Effective hole mass and band gap of crystals of space group Cm

This section treats 7 crystals of space group Cm. The table gives their effective hole mass and band gap, each computed with AM05 in SIESTA 5.4.2. The crystal structures used here come from an earlier relaxation with PBEsol.

| crystal | hole mass (mₑ) | band gap (eV) |
|---|---|---|
| Al2GaAs2P | 0.228 | 1.438 |
| Al3Ga3As2P4 | 0.233 | 1.413 |
| RbKY2Cd2As4 | 0.386 | 0.750 |
| B2PN | 0.467 | 1.083 |
| Al2Ga3InAs4N2 | 0.489 | 0.821 |
| Mg3Cd3Se2S4 | 0.497 | 0.586 |
| AlGa2N3 | 0.516 | 2.676 |

Among these crystals, AlGa2N3 has the largest effective hole mass, 0.516 mₑ, and Al2GaAs2P the smallest, 0.228 mₑ. The effective hole mass does not follow the band gap in any evident way here. A mean effective hole mass of 0.309 mₑ characterizes the 3 crystals that contain phosphorus, compared with 0.472 mₑ for the others.

Measured band gaps usually exceed those that AM05 gives. The calculations say nothing about whether all of these crystals can be made. Some of them are purely hypothetical.